**Table of minimum optical phonon frequency, Poisson's ratio and Debye temperature for crystals of two elements**

Calculations with MEAM in LAMMPS provided the minimum optical phonon frequency, Poisson's ratio and Debye temperature of the 9 crystals of two elements listed here.

| crystal | min. optical phonon at Γ (cm⁻¹) | Poisson's ratio | elastic Debye temperature (K) |
|---|---|---|---|
| Co3Pd2 (C2/m) | 185 | 0.303 | 502 |
| CoCu3 (Cu3Au type) | 155 | 0.315 | 396 |
| Co5Cu (P-6m2) | 69 | 0.320 | 447 |
| Ni2Pd (I4/mmm) | 145 | 0.326 | 391 |
| CoCu (Amm2) | 110 | 0.336 | 404 |
| V8Pt (I4/mmm) | 96 | 0.338 | 383 |
| Fe4Ni (R-3m) | 66 | 0.365 | 376 |
| Cu3Pt2 (R-3m) | 55 | 0.367 | 277 |
| V4Pd5 (I4/mmm) | 128 | 0.372 | 334 |

- The highest Debye temperature belongs to Co3Pd2 (502 K). The lowest belongs to Cu3Pt2 (277 K).
- In general, the Poisson's ratio is lower where the Debye temperature is higher.
- The tendency fails for Co5Cu and CoCu3. Although Co5Cu has the higher Debye temperature, 447 K against 396 K, its Poisson's ratio of 0.320 is higher than the 0.315 of CoCu3.